The density and mean nearest-neighbour distance of crystals of three elements

For 17 crystals of three elements, the density and mean nearest-neighbour distance come from calculations with PET-MAD-S 1.6 in UPET 0.3.1. The table collects them. The mean atomic mass is not a result of the calculations. It follows from the formula.

```
crystal             density (g/cm³)  mean atomic mass (u)  mean nearest-neighbour distance (Å)
InAuTe2 (P3m1)                6.947                 141.7                                 2.75
In2TeS (Cm)                   5.561                  97.3                                 2.64
Zn4CI4 (I4/mmm)               6.327                  86.8                                 2.63
RbRu2Ge2 (Fddd)               6.611                  86.6                                 2.60
TlGeN2 (P6_3/mmc)             7.795                  76.3                                 1.90
SrCu2As2 (I4/mmm)             6.410                  72.9                                 2.63
Ge2Se3S (C2)                  4.230                  69.0                                 2.31
WMoO4 (P2_1/c)                8.667                  57.3                                 1.96
NbCu3S4 (I-42m)               4.585                  51.5                                 2.29
NiRuSi4 (P4/mmm)              5.412                  45.4                                 2.36
TaBO4 (I4_1/amd)              8.009                  42.6                                 1.56
HfTi3O8 (C2/m)                5.699                  37.5                                 1.96
Ti3AlC2 (P6_3/mmc)            4.221                  32.4                                 2.23
Mg3Zn2O5 (R-3m)               4.976                  28.4                                 2.11
Mg2ZnO3 (P-3m1)               4.744                  27.0                                 2.11
SrSi6N8 (Imm2)                3.475                  24.5                                 1.78
Na2SO4 (Cmcm)                 2.750                  20.3                                 1.72
```

As a tendency, the mean nearest-neighbour distance is larger in crystals whose mean atomic mass is higher. An exception to the trend: TlGeN2 has a higher mean atomic mass than NiRuSi4 (76.3 u against 45.4 u), but a smaller mean nearest-neighbour distance (1.90 Å against 2.36 Å). Of all crystals in the table, InAuTe2 has the largest mean nearest-neighbour distance and TaBO4 the smallest.